This table holds calculated longitudinal speed of sound and lattice parameter a for 6 crystals of space group C2/c. The method is PBE, and the program is VASP. The mean atomic mass is not a calculated result. It follows from the formula.

| crystal | longitudinal speed of sound (km/s) | a (Å) | mean atomic mass (u) |
|---|---|---|---|
| NaSbO2 | 3.422 | 7.5518 | 44.2 |
| BaS2 | 3.782 | 9.3141 | 67.2 |
| Hg2As3I | 2.686 | 8.5184 | 125.5 |
| PtP2 | 5.244 | 7.0446 | 85.7 |
| Li2PbO2 | 2.939 | 7.5770 | 50.6 |
| KMnS2 | 3.790 | 7.1163 | 39.5 |

Crystals with a larger lattice parameter a mostly have a lower longitudinal speed of sound. Compare BaS2 and Li2PbO2. The lattice parameter a of BaS2 is larger, 9.3141 Å against 7.5770 Å, but its longitudinal speed of sound is higher: 3.782 km/s against 2.939 km/s. The longitudinal speed of sound ranges from 2.686 km/s for Hg2As3I up to 5.244 km/s for PtP2.